Calculated with PBE+D3(BJ) in GPAW, the mean nearest-neighbour distance, formation energy and density of 6 crystals that contain tantalum are listed here.

```
crystal     structure  mean nearest-neighbour distance (Å)  formation energy (eV/atom)  density (g/cm³)
TaSnTe4          P3m1                                2.866                      -0.143            7.866
TaSbCl8          Cmmm                                2.391                      -1.098            3.610
ZrTaTeS3         P3m1                                2.568                      -1.119            6.477
TaSn2Se3S3       P3m1                                2.600                      -0.578            6.176
Ta2InBiSe8         P2                                2.618                      -0.523            7.384
TaSnS4          P-6m2                                2.535                      -0.687            5.841
```

Crystals with a higher density mostly have a larger mean nearest-neighbour distance as well. The tendency fails for ZrTaTeS3 and TaSn2Se3S3: density 6.477 g/cm³ against 6.176 g/cm³, mean nearest-neighbour distance 2.568 Å against 2.600 Å. The crystal with the higher density, ZrTaTeS3, has the smaller mean nearest-neighbour distance. Mean nearest-neighbour distance ranges from 2.391 Å for TaSbCl8 to 2.866 Å for TaSnTe4.